Table of ionisation energy and band gap for films that contain silicon

The ionisation energy and band gap of 9 films that contain silicon follow. They were calculated with SIESTA 5.4.2, using PBE. The atomic positions and cells were relaxed with PBEsol before this step.

| crystal | crystal structure | film | ionisation energy (eV) | band gap (eV) |
|---|---|---|---|---|
| TiSiC2(11-20) | R3m | 7.9 Å | 3.94 | 0.669 |
| Si2Sn(11-20) | P3m1 | 8.2 Å, H-capped | 4.59 | 1.238 |
| SiSn(001) | Pmma | 6.0 Å, H-capped | 4.93 | 1.104 |
| Si3C(11-20) | P3m1 | 6.7 Å | 4.59 | 0.152 |
| Si2GeSn(11-20) | R3m | 4.1 Å, H-capped | 4.94 | 2.076 |
| Mg2SiSnN4(100) | I-4 | 4.7 Å | 4.24 | 0.903 |
| Mg6SiGe2(001) | Immm | 20.2 Å | 3.65 | 0.381 |
| Si2Ge3Sn(11-20) | P3m1 | 6.1 Å, H-capped | 4.63 | 1.592 |
| SiGeSn(11-20) | P3m1 | 8.3 Å, H-capped | 4.51 | 1.138 |

The ionisation energy is highest for Si2GeSn(11-20), 4.94 eV, and lowest for Mg6SiGe2(001), 3.65 eV. In most cases a higher ionisation energy goes with a larger band gap. This is a tendency, not a law. Not every pair fits. For Si3C(11-20) the ionisation energy is 4.59 eV and the band gap is 0.152 eV. For Mg2SiSnN4(100) they are 4.24 eV and 0.903 eV. The band gap of Si3C(11-20) is smaller, although its ionisation energy is higher. Same ionisation energy, nearly: 4.59 eV for Si3C(11-20), 4.63 eV for Si2Ge3Sn(11-20). The band gap, however, is 0.152 eV and 1.592 eV.